# Results for crystals of space group P6_3/mmc: density and volume per atom

The table below lists density and volume per atom for 9 crystals of space group P6_3/mmc, all calculated with revPBE in the unnamed plane-wave code.

| crystal | density (g/cm³) | volume per atom (Å³) |
|---|---|---|
| Y | 4.4 | 33.6 |
| Te | 6.4 | 33.2 |
| Pb | 10.5 | 32.9 |
| Tl | 10.3 | 32.8 |
| Sc | 2.9 | 25.5 |
| Nb | 8.2 | 18.9 |
| Pd | 11.3 | 15.7 |
| V | 6.0 | 14.1 |
| Cu | 8.6 | 12.3 |

The largest volume per atom in the table belongs to Y, at 33.6 Å³, and the smallest to Cu, at 12.3 Å³. There is no obvious pattern connecting volume per atom with density in the table. Density follows directly from two numbers, the mean atomic mass and the volume per atom. Mass in u divided by volume in Å³, times 1.6605, gives g/cm³. For Te and Pb the volume per atom is almost equal (33.2 Å³ vs. 32.9 Å³), whereas the density is clearly different (6.4 g/cm³ vs. 10.5 g/cm³).